This table lists the band gaps of 14 crystals that contain selenium, calculated with PBEsol+U in VASP 6.6.1. All calculations start from structures previously relaxed with PBEsol. The mean atomic mass is determined by the formula and is therefore independent of the method used.

```
crystal        structure  mean atomic mass (u)  band gap (eV)
Mg4Te2SeS           Amm2                    58           1.72
CoPdSeO              R3m                    65           0.00
MgCd3SeS3            R3m                    67           1.35
InCuSeS               P1                    72           0.00
GaCuSe2            I-42d                    73           0.42
In4Cu4TeSe3S4         P1                    75           0.00
MgZnCd2Se4           I-4                    79           1.23
Cd7Se2S5           I-4m2                    79           0.78
In4Cu4Te3SeS4         P1                    81           0.00
Zn5Te3Se2            R3m                    87           0.85
ZnIn2Se4            Aem2                    87           0.92
ZnIn2Se4             I-4                    87           0.98
Zn2Hg2TeSe3           Pm                   112           0.00
Hg4Te2SeS           Amm2                   146           0.00
```

The mean band gap is 1.43 eV for the 3 crystals that contain magnesium and 0.36 eV for the rest of the table. The band gap does not follow the mean atomic mass in any evident way within this set.